We look at the volume per atom, formation energy and net spin moment per atom of 6 crystals of space group Fd-3m. The numbers are calculated, not measured. The method is PBE+U, and the program is VASP 6.6.1. Mean atomic mass needs no calculation of the crystal. The formula fixes it.

```
crystal	mean atomic mass (u)	volume per atom (Å³)	formation energy (eV/atom)	net moment per atom (μB)
Zn2Fe2OF6	33.86	12.0	-2.288	0.00
Mg2Co2OF6	26.95	11.5	-2.723	0.00
Ta2Co2O6F	54.07	11.7	-2.430	0.53
Lu2Mn2O7	51.98	11.0	-2.944	0.55
V2Ru2O7	37.82	10.6	-1.817	0.73
NaGdTe2	108.86	32.5	-1.521	1.75
```

Among the crystals that contain fluorine, 3 in all, the mean net spin moment per atom is 0.18 μB. Among the remaining ones it is 1.01 μB. A higher mean atomic mass usually means a larger net spin moment per atom in this table. The link is a tendency, not an exact one. Compare Ta2Co2O6F with V2Ru2O7. The mean atomic mass of Ta2Co2O6F is higher, 54.07 u against 37.82 u. But the net spin moment per atom of Ta2Co2O6F is smaller, 0.53 μB against 0.73 μB.